Computed volume per atom, density and band gap for crystals that contain hafnium

We calculated the volume per atom, density and band gap of 10 crystals that contain hafnium using PBEsol as implemented in CP2K 2026.2, and the results are collected in the following table. The column of mean atomic masses is derived from the formulas and is not a result of the calculations.

| crystal | structure | volume per atom (Å³) | density (g/cm³) | mean atomic mass (u) | band gap (eV) |
|---|---|---|---|---|---|
| HfTiGe2O8 | Immm | 10.62 | 6.51 | 42 | 1.32 |
| Hf2SiGeO8 | I-4m2 | 11.15 | 7.27 | 49 | 4.61 |
| HfNbIr2O8 | C2/m | 11.28 | 9.61 | 65 | 0.00 |
| Hf2GeSnO8 | P2 | 11.34 | 8.26 | 56 | 2.77 |
| HfNb3O8 | C2/m | 11.96 | 6.77 | 49 | 0.00 |
| HfC | rock salt | 12.22 | 12.94 | 95 | 0.00 |
| HfCdCuSnO6 | R3 | 12.23 | 7.73 | 57 | 0.00 |
| HfMoO5 | Pm | 12.75 | 6.60 | 51 | 0.93 |
| NaLaZrHfO6 | I-4 | 13.23 | 6.62 | 53 | 3.82 |
| HfWSi4 | F222 | 14.57 | 9.02 | 79 | 0.00 |

In general, a higher density goes along with a higher mean atomic mass in this set. This trend does not hold for every pair, however. Of Hf2SiGeO8 and NaLaZrHfO6, Hf2SiGeO8 has the higher density (7.27 g/cm³ against 6.62 g/cm³), yet its mean atomic mass (49 u) is lower than that of NaLaZrHfO6 (53 u). The atoms of NaLaZrHfO6 take up more room than those of Hf2SiGeO8 (13.23 Å³ against 11.15 Å³ per atom), and this outweighs their greater mass, so that NaLaZrHfO6 is the less dense of the two. The density is highest for HfC (12.94 g/cm³) and lowest for HfTiGe2O8 (6.51 g/cm³).